Point defects in crystals that contain oxygen: maximum atomic spin moment and maximum gap near the Fermi level

For 9 point defects in crystals that contain oxygen, the maximum atomic spin moment and maximum gap near the Fermi level were obtained from vdW-DF calculations carried out with SIESTA 5.4.2, and the results are collected in the following table. The crystal structures used in these calculations had previously been relaxed with PBE.

```json
[
  {"crystal": "Li2MgMn3O8", "crystal structure": "R-3m", "defect": "H interstitial, cell of 29 atoms", "max. spin moment of an atom (μB)": 2.70, "max. gap near the Fermi level (eV)": 0.822},
  {"crystal": "In2O3", "crystal structure": "R-3c", "defect": "In vacancy, cell of 29 atoms", "max. spin moment of an atom (μB)": 0.58, "max. gap near the Fermi level (eV)": 0.840},
  {"crystal": "TiWBi2O8", "crystal structure": "C2", "defect": "12.5% N", "max. spin moment of an atom (μB)": 0.77, "max. gap near the Fermi level (eV)": 1.039},
  {"crystal": "CaZrNb2O8", "crystal structure": "C2", "defect": "Nb vacancy (site 1 of 2), cell of 23 atoms", "max. spin moment of an atom (μB)": 1.00, "max. gap near the Fermi level (eV)": 1.973},
  {"crystal": "MgZnO2", "crystal structure": "P3m1", "defect": "Mg vacancy (site 3 of 3), cell of 35 atoms", "max. spin moment of an atom (μB)": 0.41, "max. gap near the Fermi level (eV)": 2.032},
  {"crystal": "LaYTa2O8", "crystal structure": "P2", "defect": "W-doped, cell of 24 atoms", "max. spin moment of an atom (μB)": 0.67, "max. gap near the Fermi level (eV)": 2.896},
  {"crystal": "La5YO9", "crystal structure": "P3m1", "defect": "Ba-doped, cell of 45 atoms", "max. spin moment of an atom (μB)": 0.08, "max. gap near the Fermi level (eV)": 4.035},
  {"crystal": "ZrHfSi2O8", "crystal structure": "I-4", "defect": "Ga-doped, cell of 24 atoms", "max. spin moment of an atom (μB)": 0.11, "max. gap near the Fermi level (eV)": 4.239},
  {"crystal": "Na2WO4", "crystal structure": "spinel", "defect": "Nb-doped, cell of 28 atoms", "max. spin moment of an atom (μB)": 0.23, "max. gap near the Fermi level (eV)": 4.745}
]
```

The maximum atomic spin moment is largest for the H interstitial in Li2MgMn3O8, with 2.70 μB, and smallest for Ba-doped La5YO9, with 0.08 μB. A larger maximum atomic spin moment is usually accompanied by a smaller maximum gap near the Fermi level in this table.

Not every crystal fits. The Nb vacancy in CaZrNb2O8 has a larger maximum atomic spin moment than the In vacancy in In2O3 (1.00 μB against 0.58 μB), but a larger maximum gap near the Fermi level (1.973 eV against 0.840 eV). Similarly, whereas Nb-doped Na2WO4 has a larger maximum atomic spin moment than Ba-doped La5YO9 (0.23 μB and 0.08 μB respectively), the maximum gap near the Fermi level of Nb-doped Na2WO4 is larger than that of Ba-doped La5YO9, with values of 4.745 eV and 4.035 eV.